Crystals of space group R3 with their calculated elastic constant C13, elastic constant C11 and Debye temperature

The table lists the elastic constant C13, elastic constant C11 and Debye temperature of 13 crystals of space group R3. All values were calculated with PET-MAD-S 1.6 in UPET.

```
crystal      C13 (GPa)  C11 (GPa)  elastic Debye temperature (K)
K6NbPSe8            11       22.6                            130
Ga7As3P4            32      138.3                            370
GePb6C5             32      131.9                            254
Al7As6P             34      132.0                            398
CuAuSn2             53      110.2                            190
Cu3Au2PdSn6         55      111.9                            200
LuAlGa2S6           56      139.7                            324
Zr3Ge3N8            61      222.1                            504
Li2NbBiO6           82      219.4                            540
Si3Pb3N8           112      200.2                            355
Si3Ge3N8           117      458.3                            806
Ta3W4              137      307.4                            279
TaWMoN3            172      477.6                            495
```

Si3Ge3N8 has the highest Debye temperature in the table, 806 K. The lowest Debye temperature belongs to K6NbPSe8, at 130 K. As a rule here, the Debye temperature is higher in crystals whose elastic constant C11 is higher. Compare Ta3W4 with Al7As6P. With 307.4 GPa against 132.0 GPa, Ta3W4 has the higher elastic constant C11. Its Debye temperature, however, is lower, at 279 K against 398 K. Calculations of this kind do not show whether all of these crystals can be made. Some of them exist only on paper.